### Minimum direct gaps of crystals that contain scandium from calculation

For 9 crystals that contain scandium I calculated the minimum direct gaps with GLLB-SC, running the calculations in GPAW 26.7.0. The results are in the table that follows. All structures come from an earlier relaxation with rev-vdW-DF2. The mean atomic mass is given by the formula and does not depend on the calculations.

```
crystal              mean atomic mass (u)  minimum direct gap (eV)
ScB7N8 (Amm2)                        14.5                     4.15
ScB2N3 (Fmm2)                        18.1                     3.75
ScB2N3 (Amm2)                        18.1                     1.77
Sc2Ge2S5 (P-3m1)                     43.9                     1.55
ScGe2SbS5 (P3m1)                     52.5                     1.33
Sc2Ge2Se5 (P-3m1)                    70.0                     1.32
ScGe2SbSe5 (P3m1)                    78.5                     1.08
Sc2GeSb2Se7 (P-3m1)                  79.9                     0.81
Sc2Ge2Te5 (P-3m1)                    97.0                     1.20
```

I find the largest minimum direct gap for ScB7N8, 4.15 eV, and the smallest for Sc2GeSb2Se7, 0.81 eV. On the whole, the minimum direct gap is smaller where the mean atomic mass is higher, though not in every case. Compare Sc2Ge2Te5 with ScGe2SbSe5. Although Sc2Ge2Te5 has the higher mean atomic mass, 97.0 u against 78.5 u, its minimum direct gap of 1.20 eV is larger than that of ScGe2SbSe5, 1.08 eV. The series Sc2Ge2S5 1.55 eV, Sc2Ge2Se5 1.32 eV, Sc2Ge2Te5 1.20 eV differs in a single element, taken from successive rows of one group, and the minimum direct gap shrinks from each member to the next.